For 6 crystals of three elements, minimum direct gap and effective hole mass were computed at the RPBE+U level using VASP and are summarized in the table. The calculations used structures relaxed at the PBEsol level.

| crystal | minimum direct gap (eV) | hole mass (mₑ) |
|---|---|---|
| LuBO3 (R-3c) | 5.663 | 1.30 |
| TiSi2O6 (C222) | 4.630 | 2.22 |
| ScBO3 (R-3c) | 4.358 | 1.68 |
| InBO3 (R-3c) | 3.512 | 1.58 |
| HfGeO4 (I-4m2) | 3.420 | 4.03 |
| ZrPb3O5 (I4/mcm) | 1.695 | 0.52 |

Among the listed crystals, minimum direct gap is largest for LuBO3 (5.663 eV) and smallest for ZrPb3O5 (1.695 eV). Effective hole mass and minimum direct gap show no systematic correlation here. For the subset of 3 crystals that contain boron, the mean minimum direct gap is 4.511 eV. For the remaining crystals it is 3.248 eV.